The table lists 14 crystals of space group P6_3/mmc that contain indium together with their formation energy, volume per atom and net spin moment per atom outside the frozen 4f shells, calculated with PBE in VASP. Unlike the other columns, the mean atomic mass is obtained from the formula and not from calculation.

\begin{tabular}{lrrrr}
\hline
crystal & formation energy (eV/atom) & volume per atom (Å³) & net moment per atom, without frozen 4f (μB) & mean atomic mass (u) \\
\hline
PrIn2Co6Cu3 & 0.01 & 14.56 & 0.635 & 76.2 \\
TmIn2Co9 & -0.02 & 13.79 & 1.083 & 77.4 \\
TbMn9In2 & 0.15 & 14.88 & 0.440 & 73.6 \\
NdIn2Tl2Ni4 & -0.09 & 18.99 & 0.000 & 113.0 \\
SmInFe5 & -0.02 & 15.57 & 1.495 & 77.8 \\
HoMn9In2 & 0.14 & 14.76 & 0.442 & 74.1 \\
DyY9In3Fe & -0.28 & 28.40 & 0.000 & 97.4 \\
Tm3Mn8In & 0.04 & 16.68 & 0.864 & 88.4 \\
Ho2In3Ni & -0.33 & 22.40 & 0.017 & 122.2 \\
TmCr5In & 0.25 & 15.62 & 0.128 & 77.7 \\
Er3Y7In3Fe & -0.28 & 28.09 & 0.000 & 108.9 \\
DyMn2In2Pt4 & -0.56 & 19.19 & 0.928 & 142.5 \\
ErIn2Co9 & -0.02 & 13.82 & 1.082 & 77.3 \\
Ho10MnIn3 & -0.22 & 27.75 & 0.000 & 146.3 \\
\hline
\end{tabular}

Crystals with a larger net spin moment per atom outside the frozen 4f shells tend to have a smaller volume per atom. Of DyMn2In2Pt4 and TbMn9In2, it is DyMn2In2Pt4 that has the larger net spin moment per atom outside the frozen 4f shells (0.928 μB, against 0.440 μB for TbMn9In2). Its volume per atom, however, is larger: 19.19 Å³ against 14.88 Å³.

A further exception is SmInFe5, whose net spin moment per atom outside the frozen 4f shells of 1.495 μB is larger than the 0.635 μB of PrIn2Co6Cu3, while its volume per atom of 15.57 Å³ is larger than that of PrIn2Co6Cu3 (14.56 Å³). Of the crystals listed, 3 contain cobalt. Their mean net spin moment per atom outside the frozen 4f shells is 0.933 μB, while that of the others is 0.392 μB.